Below are density of states near the Fermi level, degree of spin polarisation near the Fermi level and net spin moment per atom for 7 elemental crystals. These are calculated values, obtained with r2SCAN in VASP 6.6.1.

| crystal | DOS within 0.2 eV of the Fermi level (states/eV per atom) | degree of spin polarisation (%) | net moment per atom (μB) |
|---|---|---|---|
| Ni (P6_3/mmc) | 1.20 | 75.6 | 0.702 |
| Co (bcc) | 0.95 | 71.8 | 1.907 |
| Tm (hcp) | 2.84 | 76.2 | 1.095 |
| Fe (bcc) | 0.75 | 67.6 | 2.623 |
| Rh (bcc) | 1.50 | 35.9 | 0.764 |
| Co (Fd-3m) | 0.80 | 70.7 | 1.851 |
| Ti (Pm-3n) | 1.44 | 32.2 | 0.923 |

The highest degree of spin polarisation near the Fermi level is found for Tm, with 76.2 %. The lowest is found for Ti, with 32.2 %. The degree of spin polarisation near the Fermi level does not follow the density of states near the Fermi level in any clear way in these data.